This entry gives formation energy, mean nearest-neighbour distance and band gap for 9 crystals of space group Cc. The values come from PBEsol calculations in VASP 6.6.1. The mean atomic mass is given for reference. It follows directly from the formula. The calculations say nothing about whether all these crystals can be made. Several are hypothetical.

| crystal | formation energy (eV/atom) | mean atomic mass (u) | mean nearest-neighbour distance (Å) | band gap (eV) |
|---|---|---|---|---|
| NaH3SeO5 | −1.13 | 18.5 | 1.3859 | 3.666 |
| MgZnSiGeO6 | −2.28 | 28.6 | 1.7496 | 3.159 |
| MgZnSeS | −1.01 | 50.2 | 2.3901 | 2.212 |
| Ti2SiN4 | −1.25 | 25.7 | 1.7952 | 1.335 |
| MgZn3O4 | −1.80 | 35.6 | 1.9683 | 1.264 |
| AlGa3Sb4 | −0.12 | 90.4 | 2.6488 | 0.206 |
| In2CdSnAs3P | −0.12 | 89.6 | 2.5770 | 0.000 |
| LiSbSeS | −0.69 | 59.9 | 2.6080 | 0.000 |
| Hg2SeS | −0.18 | 128.1 | 2.5787 | 0.000 |

For mean nearest-neighbour distance, the top value is 2.6488 Å, for AlGa3Sb4. The bottom value is 1.3859 Å, for NaH3SeO5. A larger mean nearest-neighbour distance mostly goes with a higher mean atomic mass in this table. An example that breaks the trend is Ti2SiN4, whose mean nearest-neighbour distance of 1.7952 Å is larger than the 1.7496 Å of MgZnSiGeO6, but whose mean atomic mass of 25.7 u is lower than the 28.6 u of MgZnSiGeO6. For LiSbSeS and Hg2SeS, the mean nearest-neighbour distance is close (2.6080 Å, 2.5787 Å). The mean atomic mass is 59.9 u for LiSbSeS and 128.1 u for Hg2SeS.